The table below gives the mean nearest-neighbour distance, effective hole mass and maximum zone-centre phonon frequency without LO shift of 14 crystals that contain sulfur, as calculated with r2SCAN in the unnamed plane-wave code.

```
crystal	structure	mean nearest-neighbour distance (Å)	hole mass (mₑ)	max. phonon at Γ, no LO shift (cm⁻¹)
LiAgB2S4	I-4	2.08	1.1	664.4
Hf2SN2	P6_3/mmc	2.25	0.5	644.3
SiS2	I-42d	2.14	1.1	546.2
CdCuAgSiS4	I-4	2.26	0.6	497.2
Sr6CSN2	P4/mmm	2.69	0.3	475.7
Nb2S5	C2/c	2.28	0.6	464.1
CdCu2SiSe2S2	Fmm2	2.28	0.5	463.2
Mg2Zn2SeS3	P3m1	2.40	0.5	401.5
AgGaS2	P3m1	2.44	0.6	367.2
MgHg4S5	I-4m2	2.53	0.2	343.8
ThCuAgS3	Cmcm	2.49	1.0	302.4
CaLa2S4	I-42d	2.89	0.9	290.9
Cd5Te2SeS2	R3m	2.63	0.2	283.2
Ba3SeS2	P-3m1	3.24	0.6	230.9
```

In general, a larger mean nearest-neighbour distance is accompanied by a lower maximum zone-centre phonon frequency without LO shift, though the relation is not strict. Compare Sr6CSN2 and AgGaS2: the mean nearest-neighbour distance is larger for Sr6CSN2 (2.69 Å against 2.44 Å), whereas the maximum zone-centre phonon frequency without LO shift of Sr6CSN2 is higher (475.7 cm⁻¹ against 367.2 cm⁻¹). This does not follow the tendency.

Although the mean nearest-neighbour distance of Hf2SN2 (2.25 Å) is close to that of Nb2S5 (2.28 Å), their maximum zone-centre phonon frequencies without LO shift differ markedly: 644.3 cm⁻¹ against 464.1 cm⁻¹. The mean nearest-neighbour distance ranges from 2.08 Å for LiAgB2S4 to 3.24 Å for Ba3SeS2.